Below we give the minimum direct gap and maximum zone-centre phonon frequency without LO shift for 17 crystals that contain selenium, as calculated with r2SCAN in VASP 6.6.1. The mean atomic mass column reflects the composition only and is not a result of the calculations.

```
crystal	structure	minimum direct gap (eV)	max. phonon at Γ, no LO shift (cm⁻¹)	mean atomic mass (u)
Pb2TeSe	P4/mmm	0.434	78	155.2
Pb2TeSe	R-3m	0.891	124	155.2
HgPbTeSe	R3m	0.478	143	153.6
MgHgTeSe	Pmm2	0.810	273	107.9
CsLaSe2	R-3m	2.833	163	107.4
CdHgSeS	R3m	0.167	256	106.0
Sb2TeSeS	Cc	1.211	320	96.4
MgHgSe2	R3m	0.635	271	95.7
CdSe	zinc blende	1.024	163	95.7
TlCu2BSe4	I-4	0.232	512	82.3
MgCd2Se2S	P-3m1	1.657	290	73.2
Mg6Te5Se	Cmmm	1.137	214	71.9
Mg2TeSe	Pmn2_1	2.601	297	63.8
Mg2TeSe	P3m1	2.402	296	63.8
Mg4CdSe3S2	I-4m2	2.649	380	51.1
ScCuSeO	Pmm2	0.543	437	50.9
AlCuSeS	R3m	0.526	533	50.4
```

- The maximum zone-centre phonon frequency without LO shift ranges from 78 cm⁻¹ for Pb2TeSe (P4/mmm) to 533 cm⁻¹ for AlCuSeS.
- A higher maximum zone-centre phonon frequency without LO shift mostly goes with a lower mean atomic mass in this set.
- One exception is Sb2TeSeS: its maximum zone-centre phonon frequency without LO shift is higher than that of Mg6Te5Se (320 cm⁻¹ against 214 cm⁻¹), yet its mean atomic mass is higher (96.4 u against 71.9 u).
- The 3 crystals that contain copper have a mean maximum zone-centre phonon frequency without LO shift of 494 cm⁻¹, and the remaining ones a mean maximum zone-centre phonon frequency without LO shift of 233 cm⁻¹.